The table below lists the electron affinity and minimum direct gap of 7 films with (11-20) faces that contain selenium, as calculated with WC in SIESTA. Structural relaxation was carried out in advance with PBE, not with the method used for the values reported here.

```json
[
  {"crystal": "BaPbSeS(11-20)", "crystal structure": "R3m", "film": "6.8 Å", "electron affinity (eV)": 2.57, "minimum direct gap (eV)": 1.18},
  {"crystal": "Zn5Te3Se2(11-20)", "crystal structure": "R3m", "film": "4.3 Å", "electron affinity (eV)": 2.86, "minimum direct gap (eV)": 2.73},
  {"crystal": "AgSnTeSe(11-20)", "crystal structure": "R3m", "film": "8.4 Å", "electron affinity (eV)": 4.85, "minimum direct gap (eV)": 0.31},
  {"crystal": "MgCd2Te2Se(11-20)", "crystal structure": "P3m1", "film": "4.5 Å", "electron affinity (eV)": 3.27, "minimum direct gap (eV)": 2.49},
  {"crystal": "Mg3HgSeS3(11-20)", "crystal structure": "P3m1", "film": "4.1 Å", "electron affinity (eV)": 3.21, "minimum direct gap (eV)": 2.72},
  {"crystal": "Sn2Pb3SeS4(11-20)", "crystal structure": "R3m", "film": "6.4 Å", "electron affinity (eV)": 3.81, "minimum direct gap (eV)": 0.71},
  {"crystal": "InCuSeS(11-20)", "crystal structure": "P3m1", "film": "8.0 Å", "electron affinity (eV)": 4.66, "minimum direct gap (eV)": 0.33}
]
```

The minimum direct gap tends to decrease as the electron affinity increases. Crystals whose electron affinity is larger mostly show a smaller minimum direct gap. The tendency is not followed by Mg3HgSeS3(11-20) and BaPbSeS(11-20). Here Mg3HgSeS3(11-20) has the larger electron affinity, 3.21 eV compared with 2.57 eV, while its minimum direct gap of 2.72 eV is larger than the value of 1.18 eV for BaPbSeS(11-20).